### Volume per atom, density and minimum direct gap of crystals of three elements

Take 16 crystals of three elements. Their volume per atom, density and minimum direct gap were worked out with LDA in GPAW, and that is what the table shows. We didn't calculate the mean atomic mass. You can read it off the chemical formula.

| crystal | volume per atom (Å³) | density (g/cm³) | mean atomic mass (u) | minimum direct gap (eV) |
|---|---|---|---|---|
| Al4SeS3 (P3m1) | 21.65 | 2.71 | 35.38 | 2.2 |
| Mg2CdS3 (I-4m2) | 22.45 | 3.17 | 42.87 | 2.4 |
| MgBe2As2 (P-3m1) | 15.29 | 4.17 | 38.43 | 2.5 |
| MgZnO2 (Pmc2_1) | 11.35 | 4.45 | 30.42 | 2.2 |
| MgPbS2 (R3m) | 26.74 | 4.59 | 73.91 | 1.6 |
| Zn3CdS4 (Cm) | 19.74 | 4.59 | 54.60 | 1.7 |
| WSiO5 (I4mm) | 14.41 | 4.80 | 41.70 | 1.8 |
| In4AsP3 (Pmm2) | 25.20 | 5.16 | 78.39 | 0.3 |
| AlGa2N3 (I-4m2) | 11.10 | 5.20 | 34.74 | 2.5 |
| LiGaO2 (I4_1/amd) | 8.62 | 5.23 | 27.17 | 3.7 |
| Ga3Sb2P (Imm2) | 24.87 | 5.38 | 80.61 | 0.2 |
| LuBSe3 (R-3c) | 22.85 | 6.14 | 84.54 | 1.8 |
| Hf2GeN4 (P2_1/m) | 14.23 | 8.10 | 69.38 | 1.6 |
| PbZrO3 (P4mm) | 13.89 | 8.28 | 69.28 | 2.5 |
| AlBiO3 (R-3c) | 10.48 | 9.00 | 56.79 | 2.7 |
| OsAsS (P2_1/c) | 15.83 | 10.39 | 99.07 | 1.5 |

- MgPbS2 comes out with the largest volume per atom in the table, 26.74 Å³, while LiGaO2 has the smallest, 8.62 Å³.
- Looking across the table, a larger minimum direct gap tends to come with a smaller volume per atom.
- The tendency does not hold for every pair. Mg2CdS3 has the larger minimum direct gap (2.4 eV against 1.6 eV for Hf2GeN4), yet its volume per atom of 22.45 Å³ is larger than that of Hf2GeN4, at 14.23 Å³.